## Band gaps of crystals of space group I4/m that contain oxygen

We calculated the band gaps of 7 crystals of space group I4/m that contain oxygen. The method was WC. The calculations ran in Quantum ESPRESSO. Structure relaxation was done separately, with PBEsol. The column with the mean atomic mass needs no calculation. The formula determines it.

```
crystal	band gap (eV)	mean atomic mass (u)
La2AlBiO6	1.71	61
La2AlRuO6	0.00	50
Sr2LiReO6	1.97	46
Ca2ScSbO6	3.83	34
ScTaPb2O6	2.27	74
Ca2ScVO6	1.63	27
TaPb2BiO6	1.27	90
```

The mean atomic mass does not tell us much about the band gap here. The band gap ranges from 0.00 eV for La2AlRuO6 to 3.83 eV for Ca2ScSbO6. Measured band gaps are usually larger than those calculated with WC. Keep in mind that some of these crystals exist only on paper. The calculations do not show which of them can be made.